Calculated values of band gap, effective electron mass and effective hole mass for 9 crystals that contain tantalum follow. All runs used PBE in CP2K. Crystal structures come from a prior relaxation with PBEsol.

\begin{tabular}{lrrr}
\hline
crystal & band gap (eV) & electron mass (mₑ) & hole mass (mₑ) \\
\hline
Ca2TaBiO6 (Pmm2) & 1.5 & 2.27 & 1.2 \\
LuTaO4 (P2/c) & 4.1 & 1.96 & 2.0 \\
YTaO4 (P2/c) & 4.1 & 1.72 & 1.9 \\
Ta3VS10 (Pm) & 0.5 & 1.63 & 1.6 \\
YTaO4 (P2\_1) & 3.2 & 1.42 & 1.8 \\
Ta2Te2S9 (Fdd2) & 0.9 & 1.22 & 1.1 \\
LiTa2AgO6 (R-3) & 2.1 & 0.56 & 1.6 \\
Ba2ScTaO6 (Pmm2) & 1.3 & 0.49 & 1.7 \\
TaNb2AsO10 (P4mm) & 0.9 & 0.37 & 1.4 \\
\hline
\end{tabular}

Crystals with a larger effective hole mass mostly have a larger band gap. Ta3VS10 runs against this: its effective hole mass is larger than that of Ca2TaBiO6 (1.6 mₑ against 1.2 mₑ), but its band gap is smaller (0.5 eV against 1.5 eV). The largest effective hole mass belongs to LuTaO4, the smallest to Ta2Te2S9.

The calculations say nothing about whether all of these crystals can be made. Some have been described only on paper.